The effective electron mass and formation energy of 10 crystals of space group R3m that contain sulfur fill the table below. None of these numbers is measured. Quantum ESPRESSO 7.5 computes them all with PBEsol.

```
crystal      electron mass (mₑ)  formation energy (eV/atom)
IrHS2                      0.48                      -0.362
Pb5Te2Se2S                 0.12                      -0.468
Cd4HgS5                    0.07                      -0.537
Zn2AlInP2S2                0.15                      -0.570
VCu3SeS3                   1.60                      -0.595
Zn3CdHgS5                  0.11                      -0.622
Zn4HgS5                    0.14                      -0.672
Zn4CdSe2S3                 0.13                      -0.700
Zn3Be2TeS4                 0.21                      -0.738
Mg2Zn2CdS5                 0.19                      -1.002
```

No crystal here has a formation energy above that of IrHS2, -0.362 eV/atom, and none falls below that of Mg2Zn2CdS5, -1.002 eV/atom. We find no obvious pattern linking the effective electron mass to the formation energy across the table. On average, the formation energy comes to -0.717 eV/atom for the 6 crystals that contain zinc and to -0.490 eV/atom for the rest. These calculations do not show whether all of these crystals can actually be made, and some of them exist only on paper.